# Volume per atom and density across crystals of space group P6_3mc

The table below collects the volume per atom and density for 12 crystals of space group P6_3mc, computed with MACE-MPA-0+D3(BJ) in MACE 0.3.16. One column doesn't come from the calculations at all. The mean atomic mass follows directly from each formula.

```
crystal  volume per atom (Å³)  mean atomic mass (u)  density (g/cm³)
MgO                     11.86                 20.15             2.82
ZnO                     12.16                 40.69             5.56
HfC                     14.24                 95.25            11.11
GaIn3N4                 14.57                 58.78             6.70
SnC                     15.85                 65.36             6.85
YInCO                   16.10                 57.93             5.98
NaSnN                   17.19                 51.90             5.01
HfGeO4                  25.40                 52.52             3.43
MgSe                    26.09                 51.64             3.29
TiSnO4                  27.24                 38.43             2.34
ZnCdTe2                 31.79                108.25             5.66
CdI2                    35.22                122.07             5.76
```

There's a trend here: go to a higher mean atomic mass and the density tends to be higher too. Take ZnCdTe2 and GaIn3N4, though. The mean atomic mass of ZnCdTe2 is higher, 108.25 u to 58.78 u, but its density, at 5.66 g/cm³, is lower than the 6.70 g/cm³ of GaIn3N4. The heavier atoms of ZnCdTe2 would push its density up, but they take up more room, 31.79 Å³ per atom against 14.57 Å³ for GaIn3N4. Density is mean atomic mass over volume per atom, so ZnCdTe2 ends up less dense.